### Crystals that contain scandium compared by formation energy and mean nearest-neighbour distance

Calculated values only: formation energy and mean nearest-neighbour distance of 11 crystals that contain scandium, obtained with SIESTA 5.4.2 at the AM05 level.

| crystal | structure | formation energy (eV/atom) | mean nearest-neighbour distance (Å) |
|---|---|---|---|
| LiSc | P4/mmm | 0.2680 | 2.975 |
| Sc2Tl | P6_3/mmc | -0.3209 | 2.971 |
| Sc2In | P6_3/mmc | -0.4149 | 2.965 |
| Sc3Au2Pt | P-3m1 | -0.9505 | 2.861 |
| ScRu2 | P6_3/mmc | -0.3392 | 2.659 |
| ScCu | Cmcm | -0.1897 | 2.645 |
| Y3ScO6 | R3 | -3.5883 | 2.160 |
| CuScO2 | P4/mmm | -1.8838 | 2.031 |
| ScGaN2 | P3m1 | -1.2026 | 1.993 |
| Sc2AlGa3N6 | Cm | -1.1171 | 1.960 |
| ScGa3O6 | R3 | -2.2566 | 1.957 |

At 2.975 Å, the mean nearest-neighbour distance of LiSc is the largest in the set, while ScGa3O6 sits at the bottom with 1.957 Å. Crystals with a larger mean nearest-neighbour distance mostly have a higher formation energy as well, though not in every case. Sc2In and ScCu go against this: Sc2In has the larger mean nearest-neighbour distance (2.965 Å against 2.645 Å), yet its formation energy is lower, -0.4149 eV/atom against -0.1897 eV/atom.